# Crystals that contain indium: formation energy and band gap

Using ABINIT with PBEsol, we calculated the formation energy and band gap for 18 crystals that contain indium. The table shows what came out. We list the mean atomic mass for reference. It is worked out from the formula, not from the calculations.

```
crystal               formation energy (eV/atom)  mean atomic mass (u)  band gap (eV)
Lu2InSbO6 (R3)                             -2.44                 68.25          2.224
Sc4InN5 (I4/m)                             -1.64                 36.47          0.921
CsRbIn2Cl6 (F-43m)                         -1.49                 66.07          1.136
Sc3AlInN5 (Imm2)                           -1.43                 34.67          1.018
In2PbO4 (Ama2)                             -1.28                 71.55          2.366
ScInN2 (C2/m)                              -0.92                 46.95          1.136
ZnIn2Se4 (Ama2)                            -0.55                 87.27          0.704
AlGaIn6Se8 (P-42m)                         -0.48                 88.59          0.000
Al2Ga2InP5 (Imm2)                          -0.42                 46.31          1.324
CuInS2 (P6_3/mmc)                          -0.38                 60.62          0.912
AlGaIn4N6 (P3)                             -0.33                 53.34          0.452
Al3GaInBP6 (Cm)                            -0.33                 38.51          0.416
In4AsP3 (Cm)                               -0.20                 78.39          0.267
In3As2P (I-4m2)                            -0.19                 87.55          0.000
InAlSb2 (R3m)                              -0.08                 96.33          0.397
InAg5 (Pmm2)                               -0.01                109.03          0.000
InCu5 (Pmm2)                                0.08                 72.09          0.000
In2Pb (antifluorite)                        0.15                145.61          0.000
```

On the whole, the formation energy goes down as the band gap goes up: where the band gap is larger, the formation energy tends to be lower. The tendency does not hold everywhere. Compare Al2Ga2InP5 and Sc4InN5: the band gap is 1.324 eV for Al2Ga2InP5 and 0.921 eV for Sc4InN5, while the formation energy is -0.42 eV/atom for Al2Ga2InP5 and -1.64 eV/atom for Sc4InN5, so the formation energy of Al2Ga2InP5 is higher. Sc4InN5 and CuInS2 have nearly the same band gap (0.921 eV and 0.912 eV) but clearly different formation energies: -1.64 eV/atom and -0.38 eV/atom.